## Results for films that contain selenium: minimum direct gap, ionisation energy and surface energy

The table lists the minimum direct gap, ionisation energy and surface energy of 12 films that contain selenium, calculated with LDA in SIESTA.

| crystal | crystal structure | film | minimum direct gap (eV) | ionisation energy (eV) | surface energy (J/m²) |
|---|---|---|---|---|---|
| SrSe(110) | rock salt | 6.6 Å | 1.031 | 3.5 | 1.031 |
| NaAlSeS(11-20) | R3m | 9.0 Å | 1.814 | 4.8 | 0.684 |
| Mg4Se3S(11-20) | R3m | 6.2 Å | 2.728 | 6.0 | 0.671 |
| Zn2SeS(010) | Pmc2_1 | 13.7 Å | 1.874 | 6.0 | 0.555 |
| MgZnSe2(10-10) | P6_3mc | 3.6 Å | 2.681 | 6.0 | 0.518 |
| GeSnSe2(110) | Cmc2_1 | 12.5 Å | 0.822 | 4.7 | 0.431 |
| Zn2TeSe(11-20) | R3m | 4.1 Å | 2.651 | 5.8 | 0.415 |
| CdHgSeS(11-20) | P3m1 | 8.5 Å | 1.434 | 5.9 | 0.390 |
| HgSe(110) | zinc blende | 4.3 Å | 1.504 | 5.5 | 0.369 |
| SnPbTeSe(100) | P4/nmm | 4.4 Å | 1.222 | 4.8 | 0.365 |
| Cd2TeSe(11-20) | P3m1 | 8.9 Å | 1.616 | 5.8 | 0.340 |
| ZnHgTeSe(11-20) | P3m1 | 8.5 Å | 1.474 | 5.4 | 0.243 |

The surface energy showed no clear dependence on minimum direct gap across the table.